## Gap between filled and empty levels and defect formation energy of point defects in crystals that contain chlorine

This table lists the gap between filled and empty levels and defect formation energy of 16 point defects in crystals that contain chlorine. The values were calculated with PBEsol in GPAW.

```
crystal       crystal structure                                             defect  gap between filled and empty levels (eV)  defect formation energy (eV)
Cs2HfCl6                  Fm-3m                       Hf vacancy, cell of 35 atoms                                       0.8                        12.964
Mg3H2Cl4                 I4/mmm         Mg vacancy (6-fold site), cell of 35 atoms                                       1.6                         5.462
K4NaCl5                    Immm          K vacancy (site 2 of 2), cell of 29 atoms                                       0.0                         5.264
Mg2NCl                     R-3m                       Mg vacancy, cell of 27 atoms                                       0.1                         4.821
CsAuCl3                  I4/mmm                       Cs vacancy, cell of 29 atoms                                       0.0                         4.652
NaLiAg2Cl4                 Pmm2                Ag-on-Li antisite, cell of 32 atoms                                       1.5                         2.814
Li6ZnCl8                  Fm-3m                  Cu interstitial, cell of 31 atoms                                       0.0                         2.744
Cs5RbCl6                  P-3m1                   H interstitial, cell of 37 atoms                                       2.4                         2.230
Li3Ag3BrCl5                P3m1                  Ag interstitial, cell of 37 atoms                                       0.0                         1.948
ZnCdAsCl                    R3m                       Zn vacancy, cell of 27 atoms                                       0.0                         1.769
Na6ICl5                    Cmmm                  Li interstitial, cell of 25 atoms                                       0.0                         1.739
SrLa2P2Cl2                   Cc                   P interstitial, cell of 29 atoms                                       0.0                         1.324
PbCl2                      Pnma                       Pb vacancy, cell of 23 atoms                                       2.2                         0.530
NaClO4                     Cmcm          O vacancy (site 2 of 2), cell of 35 atoms                                       5.4                         0.457
Cs2Ge2Br3Cl3                 Cm  Br-on-Cl antisite (1-fold site), cell of 30 atoms                                       0.7                         0.273
AgCl                  rock salt                       Ag vacancy, cell of 31 atoms                                       0.0                         0.062
```

Of all crystals in the table, the Hf vacancy in Cs2HfCl6 has the highest defect formation energy, at 12.964 eV. The Ag vacancy in AgCl has the lowest defect formation energy, at 0.062 eV. Knowing the gap between filled and empty levels of a crystal in this table does not help much to guess its defect formation energy.

The defects are neutral. Their energies are for atoms exchanged with the pure elements.